We calculated the band gaps of 11 crystals that contain lanthanum with HSE06@PBE. The calculations were run in GPAW 26.7.0, and the results are collected in the table below. All structures were first relaxed with r2SCAN. Only then were the listed properties calculated, with a different method. The mean atomic mass is given from the formula of each crystal. No calculation of the structure enters it.

```
crystal      structure  band gap (eV)  mean atomic mass (u)
LaTaO4           P-4m2          3.920                 63.98
LaYMgO4           I4mm          4.516                 45.16
LaCl3           P6_3/m          6.598                 61.31
NaLaHf2O6         Imm2          5.891                 61.49
LaIn4Bi3O12         Pm          3.930                 70.86
KLaSn2O6        P4/mmm          3.178                 51.14
LaYZr2O7          Imma          5.168                 47.48
LaYTa2O8            C2          5.942                 59.81
Na2LaYO4          C2/m          5.518                 42.22
La3NbO7           Cmcm          4.824                 56.51
LaNbO4            Cmmm          3.933                 49.30
```

The largest band gap in the table belongs to LaCl3 (6.598 eV). The smallest band gap belongs to KLaSn2O6 (3.178 eV). The mean atomic mass does not follow the band gap in any clear way across the crystals listed. A similar band gap does not guarantee a similar mean atomic mass. For LaIn4Bi3O12 and LaNbO4 the band gap is 3.930 eV and 3.933 eV, while the mean atomic mass is 70.86 u and 49.30 u.